GPAW was used with PBE0@PBE to calculate maximum atomic spin moment and maximum gap near the Fermi level. The calculations cover 8 point defects in crystals that contain fluorine. The table below gives the results. The crystal structures were relaxed beforehand with PBEsol.

| crystal | crystal structure | defect | max. spin moment of an atom (μB) | max. gap near the Fermi level (eV) |
|---|---|---|---|---|
| PbBrF | P4/nmm | S-doped, cell of 24 atoms | 0.400 | 2.05 |
| SnF2 | P4_12_12 | Sb-doped, cell of 24 atoms | 0.265 | 2.23 |
| SrF2 | Pnma | S-doped, cell of 24 atoms | 0.431 | 4.57 |
| RbKAl2F8 | Cmmm | Ge-doped, cell of 24 atoms | 0.315 | 4.80 |
| SrCaF4 | R-3m | In-doped, −1.5% biaxial strain in the (0001) plane, cell of 24 atoms | 0.340 | 5.07 |
| CaF2 | Pnma | F vacancy (3-fold site), cell of 23 atoms | 0.033 | 6.93 |
| LiF | rock salt | F vacancy, cell of 53 atoms | 0.026 | 7.09 |
| LuYF6 | Fm-3m | Y interstitial, cell of 33 atoms | 0.206 | 7.47 |

As a rule, the maximum atomic spin moment is smaller in crystals whose maximum gap near the Fermi level is larger. In-doped SrCaF4 and Sb-doped SnF2 are an example of an exception. Although the maximum gap near the Fermi level of In-doped SrCaF4 is larger, at 5.07 eV against 2.23 eV, its maximum atomic spin moment is larger, at 0.340 μB against 0.265 μB.